**Ionisation energy, surface energy, electron affinity and mean nearest-neighbour distance across films with (11-20) faces that contain sulfur**

This table covers 9 films with (11-20) faces that contain sulfur. Their ionisation energy, surface energy, electron affinity and mean nearest-neighbour distance were calculated in VASP 6.6.1 at the r2SCAN level.

```
crystal         crystal structure    film  ionisation energy (eV)  surface energy (J/m²)  electron affinity (eV)  mean nearest-neighbour distance (Å)
CdS(11-20)               wurtzite   6.2 Å                   6.308                   0.45                     3.9                                2.488
CdZnS2(11-20)                 R3m   9.9 Å                   6.213                   0.43                     3.9                                2.351
MnZnS2(11-20)                P3m1   7.7 Å                   5.421                   0.51                     3.8                                2.307
CdPbSeS(11-20)               P3m1   6.1 Å                   5.063                   0.38                     3.6                                2.610
Pb2TeS(11-20)                R-3m   8.7 Å                   4.822                   0.26                     3.4                                2.822
YTlS2(11-20)                 R-3m   4.0 Å                   5.705                   0.54                     2.8                                2.705
MgS(11-20)               wurtzite  18.1 Å                   6.760                   0.65                     2.6                                2.417
NaYS2(11-20)                 R-3m   8.0 Å                   5.211                   0.92                     2.4                                2.662
RbYS2(11-20)                 R-3m   8.2 Å                   4.702                   0.66                     1.8                                2.806
```

In this set, the ionisation energy is highest for MgS(11-20) (6.760 eV) and lowest for RbYS2(11-20) (4.702 eV). On the whole, entries whose mean nearest-neighbour distance is larger show a lower ionisation energy. CdS(11-20) runs against this trend: its mean nearest-neighbour distance is larger than that of MnZnS2(11-20) (2.488 Å against 2.307 Å), yet its ionisation energy, at 6.308 eV, is higher than the 5.421 eV of MnZnS2(11-20).